# Band gaps, computed for crystals that contain oxygen

Listed here are 6 crystals that contain oxygen with their band gaps. The values come from calculations with B3LYP, run in VASP 6.6.1. All structures were first relaxed with PBEsol. The column of mean atomic masses is taken from the formulas and not from the calculations.

```
crystal,band gap (eV),mean atomic mass (u)
Ta2O5 (Pbam),4.77,63
Ba3HfSn2O9 (Cmmm),4.23,65
SnO2 (P6_222),3.91,50
TiGeO4 (Cmmm),3.15,31
LiCu7O4 (P2/m),2.74,43
Mg2ZrSnO6 (Fm-3m),2.69,35
```

The band gap and the mean atomic mass mostly rise together in this table. Compared with Ba3HfSn2O9, Ta2O5 has a larger band gap, 4.77 eV against 4.23 eV. Even so, its mean atomic mass of 63 u is lower than that of Ba3HfSn2O9, 65 u. Between Mg2ZrSnO6, at 2.69 eV, and Ta2O5, at 4.77 eV, lie all other band gaps of the table.